Calculated values of Young's modulus, volume per atom and maximum zone-centre phonon frequency without LO shift across crystals of four elements

The data set covers 16 crystals of four elements. For each of them the Young's modulus, volume per atom and maximum zone-centre phonon frequency without LO shift were calculated in UPET with PET-MAD-S 1.6, and the results are listed in the table.

```
crystal              Young's modulus (GPa)  volume per atom (Å³)  max. phonon at Γ, no LO shift (cm⁻¹)
InAg9SnBi (P3m1)                        46                19.430                                136.17
ZrHfMo2N4 (P2/m)                       421                11.067                                562.90
AlGa4Sb4As (Cm)                         79                27.731                                323.31
Ga3Au2Ir2Sn3 (Pm)                       78                19.597                                282.22
HfGe2SnO8 (I-4)                        218                10.332                                794.21
CsRbSnF6 (P3m1)                         37                18.048                                550.01
Si4Ge2SnC3 (R3m)                       157                15.385                                846.81
Rb2CaZnF6 (P4/mmm)                      81                15.786                                489.65
Y2ScInN4 (P2/m)                        264                13.307                                576.53
CsSnI2Cl (Pmmm)                         20                42.293                                114.13
HfTa2NbC4 (R3m)                        384                11.449                                655.28
GaInSbAs (Pmm2)                         71                28.608                                225.60
Hf2GeSnC2 (Imm2)                       101                19.109                                667.02
Sr2LiInSb2 (Pmn2_1)                     41                30.930                                307.61
InBBiAs (R3m)                           90                24.559                                591.72
TiAlCuW (F-43m)                         94                14.657                                283.06
```

As a rule, though not without exceptions, the crystals whose Young's modulus is higher are those whose volume per atom is smaller. An example that runs the other way is AlGa4Sb4As, whose Young's modulus of 79 GPa is higher than the 37 GPa of CsRbSnF6, while its volume per atom, 27.731 Å³, is larger than the 18.048 Å³ found for CsRbSnF6. Among the crystals listed, the largest volume per atom belongs to CsSnI2Cl (42.293 Å³) and the smallest volume per atom to HfGe2SnO8 (10.332 Å³). The mean volume per atom is 29.090 Å³ among the 3 crystals that contain antimony and 18.078 Å³ among the rest.